Calculated minimum direct gap, ionisation energy and surface energy of films that contain cadmium

We report here the minimum direct gap, ionisation energy and surface energy of 7 films that contain cadmium. Each value comes from a PBEsol calculation run in the unnamed plane-wave code.

```
crystal            crystal structure    film  minimum direct gap (eV)  ionisation energy (eV)  surface energy (J/m²)
Zn2Cd2HgS5(11-20)                R3m   8.0 Å                     1.67                   6.006                  0.334
Zn3CdO4(11-20)                  P3m1   4.9 Å                     1.32                   5.923                  0.919
Cd6TeS5(100)                      C2  12.6 Å                     1.26                   5.699                  0.418
Cd5TeSeS3(11-20)                 R3m   8.5 Å                     1.40                   5.660                  0.311
Cd3Hg2SeS4(100)                I-4m2   8.3 Å                     0.97                   5.592                  0.324
ZnCdHg4Se6(010)                   Cm   6.4 Å                     0.99                   5.455                  0.235
CdGeAsP(11-20)                   R3m   8.1 Å                     0.38                   4.855                  0.315
```

At the upper end of the surface energy column stands Zn3CdO4(11-20) with 0.919 J/m². At the lower end stands ZnCdHg4Se6(010) with 0.235 J/m². The ionisation energy and the surface energy tend to rise together: a higher ionisation energy usually comes with a higher surface energy.

An exception is found in Zn2Cd2HgS5(11-20) and Zn3CdO4(11-20). The ionisation energy is 6.006 eV for Zn2Cd2HgS5(11-20) and 5.923 eV for Zn3CdO4(11-20), so Zn2Cd2HgS5(11-20) has the higher ionisation energy, while its surface energy, 0.334 J/m², is lower than that of Zn3CdO4(11-20), 0.919 J/m². Crystals that contain selenium, of which there are 3, show a mean surface energy of 0.290 J/m², while the other crystals average 0.496 J/m².